The table lists the effective electron mass, band gap, formation energy and volume per atom of 9 crystals of space group P-3m1. All values were calculated with PBE in VASP.

```json
[
  {"crystal": "Ga3InCu4O8", "electron mass (mₑ)": 0.485, "band gap (eV)": 0.45, "formation energy (eV/atom)": -1.2414, "volume per atom (Å³)": 12.133},
  {"crystal": "LaSc2BiO6", "electron mass (mₑ)": 0.534, "band gap (eV)": 1.52, "formation energy (eV/atom)": -2.8853, "volume per atom (Å³)": 15.144},
  {"crystal": "Na3Ta2NbO9", "electron mass (mₑ)": 0.416, "band gap (eV)": 2.02, "formation energy (eV/atom)": -2.6088, "volume per atom (Å³)": 12.592},
  {"crystal": "RbAgBr2", "electron mass (mₑ)": 0.305, "band gap (eV)": 2.18, "formation energy (eV/atom)": -1.0540, "volume per atom (Å³)": 32.450},
  {"crystal": "Ti2SnPb3O9", "electron mass (mₑ)": 0.886, "band gap (eV)": 2.29, "formation energy (eV/atom)": -1.9895, "volume per atom (Å³)": 13.101},
  {"crystal": "Ba4Nb2O9", "electron mass (mₑ)": 0.793, "band gap (eV)": 3.03, "formation energy (eV/atom)": -2.8962, "volume per atom (Å³)": 17.300},
  {"crystal": "Sr3Zr2HfO9", "electron mass (mₑ)": 0.508, "band gap (eV)": 3.43, "formation energy (eV/atom)": -3.3082, "volume per atom (Å³)": 14.427},
  {"crystal": "ZrHf2O6", "electron mass (mₑ)": 1.056, "band gap (eV)": 3.50, "formation energy (eV/atom)": -3.4491, "volume per atom (Å³)": 10.974},
  {"crystal": "Ca2PbF6", "electron mass (mₑ)": 0.744, "band gap (eV)": 4.83, "formation energy (eV/atom)": -3.4003, "volume per atom (Å³)": 15.316}
]
```

The formation energy largely runs against the band gap. Crystals with a larger band gap mostly show a lower formation energy. RbAgBr2 and LaSc2BiO6 go against this trend. The band gap of RbAgBr2 is larger (2.18 eV against 1.52 eV). Yet its formation energy is higher: -1.0540 eV/atom against -2.8853 eV/atom.